**Formation energy, mean nearest-neighbour distance, band gap and density of crystals of space group P4/nmm that contain oxygen**

The table lists the formation energy, mean nearest-neighbour distance, band gap and density of 15 crystals of space group P4/nmm that contain oxygen. All values were calculated with LDA in SIESTA 5.4.2.

| crystal | formation energy (eV/atom) | mean nearest-neighbour distance (Å) | band gap (eV) | density (g/cm³) |
|---|---|---|---|---|
| LiHO | −1.8177 | 1.2994 | 4.182 | 1.67 |
| MoO3 | −2.2852 | 1.8076 | 0.000 | 4.39 |
| LiInO2 | −1.9169 | 1.9655 | 1.227 | 5.70 |
| MgO | −2.5512 | 1.9735 | 1.726 | 2.22 |
| CuSnO2 | −1.0664 | 2.0041 | 0.000 | 6.64 |
| GeSnO2 | −1.4290 | 2.1505 | 0.534 | 6.12 |
| MgSn2O3 | −1.8688 | 2.1509 | 0.960 | 5.12 |
| CdSn2O3 | −1.2795 | 2.2186 | 0.000 | 6.10 |
| SnO | −1.5145 | 2.2308 | 0.000 | 6.60 |
| SnPbO2 | −1.4174 | 2.2645 | 0.348 | 8.11 |
| Sb2POF | −1.0692 | 2.4257 | 0.000 | 6.11 |
| Sb2PClO | −0.7757 | 2.5592 | 0.000 | 5.43 |
| YIO | −3.2552 | 2.5774 | 3.248 | 5.76 |
| Sb2PBrO | −0.7309 | 2.5812 | 0.000 | 5.76 |
| Sb2PIO | −0.6505 | 2.5963 | 0.000 | 5.55 |

In most cases, a larger band gap goes with a lower formation energy. Exceptions may occur. One exception is GeSnO2 compared with MoO3: GeSnO2 has the larger band gap of the two (0.534 eV against 0.000 eV), yet its formation energy is higher (−1.4290 eV/atom against −2.2852 eV/atom). Of all entries, the formation energy of Sb2PIO is highest (−0.6505 eV/atom). That of YIO is lowest (−3.2552 eV/atom).

As a rule, band gaps from LDA are smaller than measured ones.